Band gaps of crystals of space group I4_1/amd

For 9 crystals of space group I4_1/amd, we calculate the band gaps with WC, running the calculations in FLEUR MaX-R8.1, and collect the results in the table below. The atomic positions and cell shapes are relaxed beforehand with PBEsol. One column, the mean atomic mass, stands apart: the formula determines it, not the calculations.

| crystal | band gap (eV) | mean atomic mass (u) |
|---|---|---|
| WMo | 0.00 | 140 |
| IrO2 | 0.00 | 75 |
| AlAg | 0.00 | 67 |
| Ti2N | 0.00 | 37 |
| SnO2 | 1.52 | 50 |
| LiInO2 | 1.91 | 38 |
| GeO2 | 2.34 | 35 |
| ZrO2 | 3.92 | 41 |
| SiO2 | 6.07 | 20 |

Sort the crystals by band gap, and their mean atomic masses mostly run the other way. Compare SnO2 with Ti2N. The band gap is larger for SnO2, 1.52 eV against 0.00 eV, and still the mean atomic mass of SnO2 is higher: 50 u against 37 u. The band gap drops steadily down the group, as the series SiO2 6.07 eV, GeO2 2.34 eV, SnO2 1.52 eV shows. Among the crystals, 6 contain oxygen. Their mean band gap is 2.63 eV, against 0.00 eV for all the others.

Measured band gaps are usually larger than those that WC predicts.